Computed ionisation energy, minimum direct gap and surface energy for films that contain phosphorus

This table gathers 13 films that contain phosphorus and gives the ionisation energy, minimum direct gap and surface energy of each, as LDA predicts them in Quantum ESPRESSO.

```json
[
  {"crystal": "BaCuP(11-20)", "crystal structure": "P6_3/mmc", "film": "6.1 Å", "ionisation energy (eV)": 3.447, "minimum direct gap (eV)": 0.404, "surface energy (J/m²)": 0.920},
  {"crystal": "InBP2(11-20)", "crystal structure": "R3m", "film": "5.4 Å", "ionisation energy (eV)": 4.493, "minimum direct gap (eV)": 0.444, "surface energy (J/m²)": 0.315},
  {"crystal": "GaInAsP(11-20)", "crystal structure": "R3m", "film": "6.1 Å", "ionisation energy (eV)": 5.300, "minimum direct gap (eV)": 0.497, "surface energy (J/m²)": 0.736},
  {"crystal": "In3As2P(010)", "crystal structure": "Imm2", "film": "6.3 Å", "ionisation energy (eV)": 5.206, "minimum direct gap (eV)": 0.973, "surface energy (J/m²)": 0.698},
  {"crystal": "InP(110)", "crystal structure": "zinc blende", "film": "10.3 Å", "ionisation energy (eV)": 5.326, "minimum direct gap (eV)": 1.053, "surface energy (J/m²)": 0.797},
  {"crystal": "GaIn2P3(100)", "crystal structure": "Imm2", "film": "8.0 Å", "ionisation energy (eV)": 5.412, "minimum direct gap (eV)": 1.267, "surface energy (J/m²)": 0.815},
  {"crystal": "B3SbAsP(11-20)", "crystal structure": "P3m1", "film": "3.4 Å", "ionisation energy (eV)": 5.592, "minimum direct gap (eV)": 1.339, "surface energy (J/m²)": 1.175},
  {"crystal": "AlGaPN(11-20)", "crystal structure": "P3m1", "film": "5.2 Å", "ionisation energy (eV)": 5.540, "minimum direct gap (eV)": 1.457, "surface energy (J/m²)": 0.911},
  {"crystal": "Al3GaAsP3(11-20)", "crystal structure": "R3m", "film": "7.8 Å", "ionisation energy (eV)": 5.714, "minimum direct gap (eV)": 1.468, "surface energy (J/m²)": 0.989},
  {"crystal": "GaP(10-10)", "crystal structure": "wurtzite", "film": "6.6 Å", "ionisation energy (eV)": 5.451, "minimum direct gap (eV)": 1.510, "surface energy (J/m²)": 0.838},
  {"crystal": "Al2Ga3As2P3(11-20)", "crystal structure": "R3m", "film": "3.9 Å", "ionisation energy (eV)": 5.761, "minimum direct gap (eV)": 1.917, "surface energy (J/m²)": 0.768},
  {"crystal": "Al3In2As3P2(11-20)", "crystal structure": "R3m", "film": "4.0 Å", "ionisation energy (eV)": 5.710, "minimum direct gap (eV)": 1.950, "surface energy (J/m²)": 0.677},
  {"crystal": "AlP(10-10)", "crystal structure": "wurtzite", "film": "6.6 Å", "ionisation energy (eV)": 5.905, "minimum direct gap (eV)": 2.035, "surface energy (J/m²)": 0.937}
]
```

Crystals with a larger minimum direct gap mostly have a higher ionisation energy as well. Compare GaP(10-10) with B3SbAsP(11-20). The minimum direct gap is larger for GaP(10-10), 1.510 eV against 1.339 eV, and still the ionisation energy of GaP(10-10) is lower: 5.451 eV against 5.592 eV.

Between BaCuP(11-20), at 3.447 eV, and AlP(10-10), at 5.905 eV, lie the ionisation energies of all the other crystals. The 5 crystals that contain aluminium have a mean ionisation energy of 5.726 eV, while the others average 5.028 eV.